**Volume per atom and maximum zone-centre phonon frequency without LO shift of crystals of space group Pm that contain antimony**

The table below lists the volume per atom and maximum zone-centre phonon frequency without LO shift of 11 crystals of space group Pm that contain antimony, calculated with PET-OMat-S in UPET. Note on the columns: the mean atomic mass is obtained from the formula, not from the calculations.

```
crystal      volume per atom (Å³)  mean atomic mass (u)  max. phonon at Γ, no LO shift (cm⁻¹)
AlGaBi4Sb6                   33.1                138.60                                   252
Si5GeSb8                     33.1                 84.80                                   326
AlIn7Sb2P6                   28.0                 78.76                                   382
Al4Sb2AsP                    25.9                 57.17                                   389
Ga4SbAs2P                    24.6                 72.68                                   321
AlIn7Sb2N6                   20.1                 72.39                                   660
Cd3Pd3Sb2                    20.4                112.50                                   173
AlIn7Sb2As6                  30.5                 95.24                                   314
NiOs3Sb3As5                  19.0                114.11                                   272
Ga4Sb2AsP                    26.1                 78.54                                   314
AlGa2InSb4                   31.7                 96.04                                   298
```

At one end of the maximum zone-centre phonon frequency without LO shift range stands AlIn7Sb2N6 with 660 cm⁻¹. At the other end stands Cd3Pd3Sb2 with 173 cm⁻¹. A higher mean atomic mass mostly goes with a lower maximum zone-centre phonon frequency without LO shift in this table. Compare Si5GeSb8 and Ga4Sb2AsP: the mean atomic mass is 84.80 u for Si5GeSb8 and 78.54 u for Ga4Sb2AsP, so Si5GeSb8 has the higher mean atomic mass. Its maximum zone-centre phonon frequency without LO shift, however, is higher: 326 cm⁻¹ against 314 cm⁻¹. Likewise, AlIn7Sb2P6 has a higher mean atomic mass than Ga4SbAs2P, 78.76 u against 72.68 u, while the maximum zone-centre phonon frequency without LO shift of AlIn7Sb2P6 is higher than that of Ga4SbAs2P, 382 cm⁻¹ against 321 cm⁻¹. Although the mean atomic mass of Ga4SbAs2P (72.68 u) nearly equals that of AlIn7Sb2N6 (72.39 u), the maximum zone-centre phonon frequency without LO shift differs clearly, 321 cm⁻¹ for Ga4SbAs2P and 660 cm⁻¹ for AlIn7Sb2N6. Calculations of this type do not establish that all of these crystals can be made, and some have never been more than a model.